**Band gap, electron affinity and ionisation energy of films that contain nitrogen**

I used VASP 6.6.1 with revTPSS to calculate the band gap, electron affinity and ionisation energy of 8 films that contain nitrogen, and the table lists the results. Before these calculations, I relaxed the crystal structures with PBEsol.

| crystal | crystal structure | film | band gap (eV) | electron affinity (eV) | ionisation energy (eV) |
|---|---|---|---|---|---|
| YAlN2(11-20) | R-3m | 9.6 Å | 1.4 | 1.8 | 3.2 |
| AlIn2N3(010) | Imm2 | 5.1 Å | 0.3 | 4.3 | 4.6 |
| YSc2InN4(100) | I-4m2 | 4.6 Å | 1.1 | 2.4 | 3.5 |
| AlN(10-10) | wurtzite | 8.1 Å | 2.7 | 2.9 | 5.6 |
| Sc2GaN3(010) | Immm | 8.9 Å | 0.9 | 3.0 | 3.9 |
| InN(110) | zinc blende | 10.6 Å | 0.4 | 4.7 | 5.2 |
| Y2Sc2InN5(010) | Immm | 9.3 Å | 0.7 | 2.8 | 3.6 |
| KCSN(010) | Pbcm | 9.9 Å | 4.4 | 1.6 | 6.0 |

- The electron affinity is largest for InN(110) and smallest for KCSN(010), with values of 4.7 eV and 1.6 eV.
- The table shows a general trend of smaller electron affinities in crystals with larger band gaps.
- AlN(10-10) does not fit this tendency: its band gap is larger than that of YSc2InN4(100) (2.7 eV against 1.1 eV), yet its electron affinity is larger (2.9 eV against 2.4 eV).
- The 4 crystals that contain indium have a mean electron affinity of 3.5 eV, and the others one of 2.3 eV.